For 14 crystals of three elements we tabulate the effective electron mass and minimum direct gap. These are computed results, obtained with LDA using VASP. Before these calculations, the structures were relaxed using r2SCAN, which is not the method used for the values here.

```
crystal,structure,electron mass (mₑ),minimum direct gap (eV)
TiSiO4,P6_3mc,2.74,4.034
LiTaO3,R-3,2.72,4.425
MgHfO3,R-3,1.97,4.934
K3SiBr7,P4/mbm,0.88,1.754
ZrHf3O8,I-42m,0.81,4.399
Rb3SiH7,P4/mbm,0.70,2.688
SiGeO4,Fmmm,0.54,4.060
Si3GeO8,C2/m,0.48,3.974
ZrGeO4,Pmn2_1,0.41,1.955
Sr3Si2P4,C2/c,0.40,1.013
Ba3Ga2O6,I4/mmm,0.33,1.436
B5As2P3,R3m,0.32,2.597
Zn3HgS4,P3m1,0.11,0.664
Cd8Te7Se,Pmm2,0.03,0.330
```

The effective electron mass and the minimum direct gap tend to rise together: a larger effective electron mass mostly goes with a larger minimum direct gap. The trend does not hold for K3SiBr7 and Si3GeO8. Although the effective electron mass of K3SiBr7 is larger (0.88 mₑ against 0.48 mₑ), its minimum direct gap of 1.754 eV is smaller than the 3.974 eV of Si3GeO8. For the minimum direct gap, the extremes are MgHfO3 (4.934 eV) and Cd8Te7Se (0.330 eV), the former being the largest and the latter the smallest.